The 10 crystals that contain sodium in the following table were each treated with PET-OMat-S in UPET 0.3.1, and the table shows the calculated Poisson's ratio, Debye temperature, longitudinal speed of sound and shear modulus.

| crystal | structure | Poisson's ratio | elastic Debye temperature (K) | longitudinal speed of sound (km/s) | shear modulus (GPa) |
|---|---|---|---|---|---|
| Na3LiBr3Cl | R3m | 0.3907 | 134.8 | 3.00 | 3.7 |
| K2Na2PCl | Pmn2_1 | 0.2850 | 208.1 | 3.54 | 6.7 |
| NaSrInHg | P4/mmm | 0.3512 | 120.0 | 2.33 | 7.3 |
| Na4Ag5P3 | P-1 | 0.3559 | 170.5 | 3.45 | 8.1 |
| Na3SrYSe4 | P-43m | 0.3672 | 175.5 | 3.66 | 8.8 |
| NaLi3Cl4 | Pm-3m | 0.2401 | 374.8 | 5.16 | 18.7 |
| NaLaAsI | P4/mmm | 0.2661 | 220.9 | 3.74 | 21.2 |
| NaCoF4 | Cmmm | 0.2881 | 382.1 | 4.98 | 24.5 |
| Na2TaO3 | C2/m | 0.2404 | 427.9 | 5.08 | 55.8 |
| NaMnO2 | C2/m | 0.2138 | 576.9 | 6.53 | 62.4 |

At the top of the range for Poisson's ratio is Na3LiBr3Cl, with 0.3907. At the bottom is NaMnO2, with 0.2138. There is a general tendency for the longitudinal speed of sound to fall as the Poisson's ratio rises: a higher Poisson's ratio mostly goes with a lower longitudinal speed of sound. Na3SrYSe4 and NaSrInHg go against this tendency. The Poisson's ratio is higher for Na3SrYSe4 (0.3672) than for NaSrInHg (0.3512), whereas the longitudinal speed of sound of Na3SrYSe4, 3.66 km/s, is higher than that of NaSrInHg, 2.33 km/s.